### Crystals that contain tungsten and their density and mean nearest-neighbour distance

For 8 crystals that contain tungsten, the table gives density and mean nearest-neighbour distance. The values come from PET-MAD-S 1.6+D3(BJ) calculations run in UPET 0.3.1. Only the mean atomic mass is not calculated. It is fixed by the formula.

```
crystal,structure,density (g/cm³),mean nearest-neighbour distance (Å),mean atomic mass (u)
W2TeSe3,P3m1,9.29,2.565,122.0
WMoTeSeS2,P3m1,7.56,2.485,91.7
W4TeS7,Cm,7.89,2.429,90.6
WMo3Se7S,Cm,7.18,2.494,88.0
WMoSeS3,P3m1,6.80,2.427,75.8
W3MoS8,Cm,7.01,2.405,75.3
W2MoS6,Cm,6.79,2.404,72.9
Ba3WO6,R-3,6.30,2.137,69.2
```

At the top of the range in mean nearest-neighbour distance stands W2TeSe3 with 2.565 Å. At the bottom stands Ba3WO6 with 2.137 Å. On the whole, mean nearest-neighbour distance follows mean atomic mass: where the mean atomic mass is higher, the mean nearest-neighbour distance tends to be larger. WMoTeSeS2 and WMo3Se7S go against this: WMoTeSeS2 has the higher mean atomic mass of the two (91.7 u against 88.0 u), yet its mean nearest-neighbour distance is smaller, 2.485 Å against 2.494 Å. Such calculations leave open whether all of these crystals can be made, since some exist only on paper.